I ran PBEsol calculations in Quantum ESPRESSO 7.5 for 12 crystals of space group Pmmm that contain platinum, and the table collects their formation energy, lattice parameter a and maximum atomic spin moment.

\begin{tabular}{lrrr}
\hline
crystal & formation energy (eV/atom) & a (Å) & max. spin moment of an atom (μB) \\
\hline
MnCoNiPt & -0.12 & 3.5878 & 2.8 \\
FeCoNiPt & -0.14 & 3.5892 & 2.9 \\
CoNiPdPt & -0.01 & 3.5844 & 2.0 \\
Fe2Co3Ni2Pt & -0.08 & 3.5537 & 2.7 \\
FeNi2Pt & -0.09 & 2.6029 & 2.9 \\
MnFePt2 & -0.32 & 2.7248 & 3.4 \\
CoNi2Pt & -0.03 & 2.5842 & 1.9 \\
Ti2CoCu2Pt2Ru & -0.50 & 3.5459 & 0.1 \\
Ni3Pd2Pt3 & -0.03 & 3.7921 & 0.8 \\
NiPtRhRu & 0.08 & 3.7268 & 0.3 \\
MnNiPdPt & -0.21 & 3.6531 & 3.5 \\
FeNiPdPt & -0.14 & 3.6157 & 3.2 \\
\hline
\end{tabular}

In this set, formation energy and lattice parameter a do not seem to be related in any clear way. The largest lattice parameter a in the table belongs to Ni3Pd2Pt3 (3.7921 Å), the smallest to CoNi2Pt (2.5842 Å). For the crystals that contain palladium, 4 in all, the lattice parameter a averages 3.6613 Å. For the remaining ones it averages 3.2394 Å.